For 14 crystals of two elements, the Poisson's ratio and band gap given below were calculated with r2SCAN+D3(BJ) using the unnamed plane-wave code.

| crystal | structure | Poisson's ratio | band gap (eV) |
|---|---|---|---|
| PdSe2 | CdI2 type | 0.328 | 0.00 |
| Y2O3 | Ia-3 | 0.309 | 4.71 |
| NbS2 | P6_3/mmc | 0.298 | 0.00 |
| InP | zinc blende | 0.291 | 1.11 |
| CO2 | rutile | 0.284 | 7.29 |
| Bi2Se3 | R3m | 0.271 | 0.52 |
| TeSe5 | C2 | 0.267 | 0.90 |
| TaAs | I4_1md | 0.258 | 0.00 |
| TeSe | C2 | 0.253 | 0.59 |
| HgS | P3_221 | 0.247 | 1.73 |
| TaP | I4_1md | 0.244 | 0.00 |
| Te5Se | C2 | 0.233 | 0.46 |
| SiO2 | CdI2 type | 0.231 | 7.30 |
| SiSe2 | CdI2 type | 0.220 | 0.73 |

Among the crystals listed, PdSe2 has the highest Poisson's ratio, at 0.328, and SiSe2 the lowest Poisson's ratio, at 0.220. Knowing the Poisson's ratio of one of these crystals gives little indication of its band gap. Te5Se and SiO2 have nearly the same Poisson's ratio (0.233 and 0.231) but clearly different values of the band gap, at 0.46 eV and 7.30 eV.